## A table of formation energy, density and volume per atom for crystals of space group P2/m

I calculated the formation energy, density and volume per atom of 9 crystals of space group P2/m with PBEsol. The program used was Quantum ESPRESSO. The results are collected in the table.

```
crystal    formation energy (eV/atom)  density (g/cm³)  volume per atom (Å³)
ScTlSeS                       −1.3189             6.33                  23.6
TaNb3Se8                      −0.6765             7.11                  21.3
Si3Ge                          0.0205             3.16                  20.6
Ti3Ta2Ru5                     −0.5806            11.45                  14.7
TaNb3O8                       −2.6363             6.97                  11.7
Hf5TaN6                       −1.8151            14.29                  11.2
Sc3AlInN5                     −1.4194             5.28                  10.9
NaLi2F3                       −2.8148             2.68                   9.7
Ti6CN5                        −1.8199             5.44                   9.4
```

Among these crystals, the volume per atom is largest for ScTlSeS, with 23.6 Å³. It is smallest for Ti6CN5, with 9.4 Å³. The columns for volume per atom and formation energy show a trend. The formation energy mostly increases as the volume per atom increases. The trend does not hold for ScTlSeS and Si3Ge. ScTlSeS has a volume per atom of 23.6 Å³, while Si3Ge has 20.6 Å³. However, ScTlSeS has a formation energy of −1.3189 eV/atom, which is lower than the 0.0205 eV/atom of Si3Ge. Of the crystals in the table, 3 contain nitrogen. Their mean volume per atom is 10.5 Å³. The mean volume per atom of all others is 16.9 Å³.